Below are band gap and effective electron mass of 10 crystals that contain bromine. None of the values is measured. They were computed in Quantum ESPRESSO 7.5 with TPSS. Structure relaxation used a different method: PBEsol. Unlike the other columns, the mean atomic mass is taken from the formula.

```
crystal   structure  band gap (eV)  mean atomic mass (u)  electron mass (mₑ)
BaBrF        P4/nmm            5.0                  78.7               0.506
K3BrCl2       P-3m1            5.1                  44.7               0.428
Rb3BrCl2      P-3m1            5.1                  67.9               0.415
Cs3BrCl2      P-3m1            5.2                  91.6               0.404
RbBr2F       P4/mmm            1.8                  66.1               0.381
Na3BrCl2      P-3m1            4.6                  36.6               0.374
Cs2IBr       P4/mmm            4.4                 118.2               0.323
CsBr      CsCl type            4.9                 106.4               0.306
Cs3I2Br        C2/m            4.3                 122.1               0.296
CuBr       wurtzite            0.8                  71.7               0.166
```

BaBrF has the largest effective electron mass in the table: 0.506 mₑ. CuBr has the smallest: 0.166 mₑ. The band gap and the effective electron mass tend to rise together. Crystals with a larger band gap mostly have a larger effective electron mass.

Cs3BrCl2 goes against this trend. Its band gap is larger than that of BaBrF, 5.2 eV against 5.0 eV. Yet its effective electron mass is smaller, 0.404 mₑ against 0.506 mₑ. Down one group: Na3BrCl2 0.374 mₑ, K3BrCl2 0.428 mₑ, Rb3BrCl2 0.415 mₑ, Cs3BrCl2 0.404 mₑ. The effective electron mass does not change in one direction throughout.